# Density and volume per atom for crystals of two elements

For 6 crystals of two elements, VASP 6.6.1 calculations at the PBE level give the density and volume per atom shown below. Mean atomic mass comes from the formula, not from the calculations.

```
crystal    structure  mean atomic mass (u)  density (g/cm³)  volume per atom (Å³)
LiSi2           C2/m                 21.04             1.88                 18.57
NaF           P3_212                 20.99             2.27                 15.36
BeAl6           Cmmm                 24.41             2.39                 16.94
Si4O          I4/mmm                 25.67             2.86                 14.90
YP       zinc blende                 59.94             3.20                 31.10
SnF3            P4mm                 43.93             5.11                 14.27
```

Density ranges from 1.88 g/cm³ for LiSi2 to 5.11 g/cm³ for SnF3. By and large, the crystals with the higher density are also those with the higher mean atomic mass. NaF and LiSi2 break the pattern. The density of NaF is higher (2.27 g/cm³ against 1.88 g/cm³), but its mean atomic mass is lower (20.99 u against 21.04 u). Although its atoms are heavier, LiSi2 is less dense than NaF. They take up more room, 18.57 Å³ per atom compared with 15.36 Å³, and since density is mean atomic mass over volume per atom, this decides it.